This entry covers 11 crystals of space group Cmmm. Their volume per atom and Debye temperature come from MACE-MPA-0 calculations run in MACE.

| crystal | volume per atom (Å³) | elastic Debye temperature (K) |
|---|---|---|
| TiSiGe2O8 | 9.458 | 813 |
| SiGeSn2O8 | 10.648 | 659 |
| GePbO4 | 12.135 | 448 |
| Al6NiPt2Ru3 | 13.627 | 447 |
| BaSr2Ta3O9 | 13.626 | 413 |
| YNi4Cu | 13.907 | 410 |
| CoNiCu2 | 11.483 | 409 |
| Fe4Co3Pt | 12.336 | 404 |
| Fe7NiPt8 | 14.012 | 330 |
| TaMo | 16.809 | 323 |
| ReW | 15.394 | 322 |

Looking at the volume per atom, TiSiGe2O8 is at the low end of the table with 9.458 Å³ and TaMo at the high end with 16.809 Å³. The volume per atom mostly falls as the Debye temperature rises. It does not hold for Al6NiPt2Ru3 and CoNiCu2. Here the crystal with the higher Debye temperature, Al6NiPt2Ru3 (447 K against 409 K), is also the one whose volume per atom is larger (13.627 Å³ against 11.483 Å³). Averaged over the 3 crystals that contain germanium, the volume per atom is 10.747 Å³. For the rest it is 13.899 Å³.